Calculated band gap and maximum atomic spin moment for crystals that contain manganese

Below are the calculated band gap and maximum atomic spin moment of 11 crystals that contain manganese. The calculations used r2SCAN as implemented in GPAW. The geometries of the crystals come from an earlier relaxation with rev-vdW-DF2.

| crystal | structure | band gap (eV) | max. spin moment of an atom (μB) |
|---|---|---|---|
| MnCdCl4 | C2/m | 2.978 | 4.43 |
| MnTe2 | Pa-3 | 0.000 | 3.70 |
| MnTe2 | P6_3/mmc | 0.000 | 3.41 |
| MnGeBi2Te5 | P3m1 | 0.675 | 4.26 |
| Mn2PBr | R3m | 0.000 | 3.70 |
| MnTe2 | CdI2 type | 0.000 | 3.47 |
| MnFeSe2 | P-4m2 | 0.000 | 2.54 |
| Mn2AsPS6 | Cm | 0.000 | 3.80 |
| Sc2MnGeTe5 | P3m1 | 0.428 | 4.25 |
| TiMnIr2Br12 | C2 | 0.657 | 4.34 |
| MnBiS3 | C2/m | 0.555 | 2.95 |

Among these crystals, MnCdCl4 has the largest maximum atomic spin moment, 4.43 μB, and MnFeSe2 has the smallest, 2.54 μB. On the whole, band gap and maximum atomic spin moment rise together in this table: where the band gap is larger, the maximum atomic spin moment is mostly larger too. A departure from this pattern is seen for MnBiS3 and Mn2AsPS6. Their band gaps are 0.555 eV and 0.000 eV, so MnBiS3 has the larger band gap, but the maximum atomic spin moments are 2.95 μB and 3.80 μB, so the maximum atomic spin moment of MnBiS3 is smaller.

It should be kept in mind that these calculations say nothing about whether each crystal can actually be made. Some of them are known only on paper.